My calculations with HSE06@PBE in GPAW gave the ionisation energy and minimum direct gap of the 10 films with (001) faces that contain phosphorus shown in the table. Before these calculations, I had relaxed the crystal structures with PBEsol.

```
crystal        crystal structure                     film  ionisation energy (eV)  minimum direct gap (eV)
Na3PSeS3(001)                  –  14 Å, Se at the surface                    6.44                    3.234
Hg2P3Cl(001)                C2/c                   11.2 Å                    5.41                    0.628
Pb2P2S7(001)                  C2                   21.8 Å                    6.30                    2.948
ZnP2(001)               P4_12_12                    4.6 Å                    5.48                    2.626
Na3PS4(001)                    –   14 Å, S at the surface                    6.46                    3.563
Na3PTeS3(001)                  –  14 Å, Te at the surface                    6.14                    2.568
Na3PS3O(001)                   –   14 Å, O at the surface                    5.60                    3.346
Ga2AsP(001)                 C2/m                    6.7 Å                    5.34                    1.242
BiPO4(001)                  Cmcm                   10.8 Å                    8.36                    5.417
RuP4(001)                    P-1                   18.6 Å                    5.50                    1.176
```

At the top of the range for ionisation energy is BiPO4(001) with 8.36 eV, and at the bottom is Ga2AsP(001) with 5.34 eV. As far as I can see, the minimum direct gap tends to be larger where the ionisation energy is higher, with some exceptions. An example that breaks the pattern is Pb2P2S7(001) compared with Na3PS3O(001). Its ionisation energy (6.30 eV) is higher than that of Na3PS3O(001) (5.60 eV), and still its minimum direct gap (2.948 eV) is smaller than the 3.346 eV of Na3PS3O(001). The ionisation energy is almost equal for Hg2P3Cl(001) (5.41 eV) and ZnP2(001) (5.48 eV). Their minimum direct gap, however, differs clearly: 0.628 eV for Hg2P3Cl(001) and 2.626 eV for ZnP2(001).